**Results for crystals that contain tungsten: net spin moments per atom**

Calculations with PBEsol in GPAW give the net spin moments per atom of 15 crystals that contain tungsten. The table collects the results. The structures used here come from an earlier relaxation with PBE. The mean atomic mass is not a result of the calculations. It follows directly from the formula.

```
crystal     structure  mean atomic mass (u)  net moment per atom (μB)
Mn3Co4WP4          Pm                 59.02                     0.810
Fe3WMo2Ge2       Pmm2                 86.07                     0.748
CrWSb2          P-6m2                119.84                     0.680
MnCo2WP2       Pmn2_1                 69.77                     0.558
Ti2Co5NiW2     P4/mmm                 81.68                     0.509
VWO4           P2_1/c                 49.80                     0.347
VWO4             Cmmm                 49.80                     0.343
V3WO8            Pmmm                 38.72                     0.335
CrAgWS4          P2/m                 67.42                     0.223
Sr2NiWO6         I4/m                 51.38                     0.200
TiCoRuW          P4mm                 97.93                     0.162
CoAgW2           Pmmm                133.62                     0.121
TiWCN            P3m1                 64.43                     0.113
Ti2WMoC2N2         Pm                 53.45                     0.083
Co6WMo          P-6m2                 79.17                     0.062
```

The net spin moment per atom spans a range from 0.062 μB for Co6WMo to 0.810 μB for Mn3Co4WP4. The table gives no sign of a clear link between the net spin moment per atom and the mean atomic mass.

Such calculations do not settle whether these crystals can all be made. Some have only been described on paper.